### Calculated density of states near the Fermi level, change in volume per atom and distance to the site's neighbours across carbon-doped crystals that contain phosphorus

We compute the density of states near the Fermi level, change in volume per atom and distance to the site's neighbours of 9 carbon-doped crystals that contain phosphorus with PBEsol, using the unnamed plane-wave code, and collect the results in the table.

| crystal | crystal structure | defect | DOS within 0.4 eV of the Fermi level (states/eV per atom) | change in volume (%) | mean distance to neighbours (Å) |
|---|---|---|---|---|---|
| AlGaSbP | R3m | C-doped, cell of 28 atoms | 0.119 | -4.1 | 2.04 |
| HfP | P6_3/mmc | C-doped, cell of 32 atoms | 0.254 | -1.8 | 2.34 |
| BaMn2P2 | I4/mmm | C-doped, cell of 25 atoms | 0.744 | -1.6 | 1.91 |
| MnNiP | P-62m | C-doped, cell of 27 atoms | 0.636 | -1.6 | 2.31 |
| MgPt5P | P4/mmm | C-doped, cell of 28 atoms | 0.470 | -1.0 | 2.40 |
| Nb4As3P | Cm | C-doped, cell of 48 atoms | 0.325 | -1.0 | 2.39 |
| InP | rock salt | C-doped, cell of 32 atoms | 0.422 | -0.9 | 2.51 |
| AlGa4P2N3 | R3m | C-doped, cell of 30 atoms | 0.069 | -0.5 | 2.00 |
| TaNb3PN3 | Pm | C-doped, cell of 32 atoms | 0.261 | 0.3 | 2.31 |

C-doped InP shows the largest distance to the site's neighbours in the table (2.51 Å), while C-doped BaMn2P2 shows the smallest (1.91 Å). The change in volume per atom does not follow the distance to the site's neighbours in any clear way here.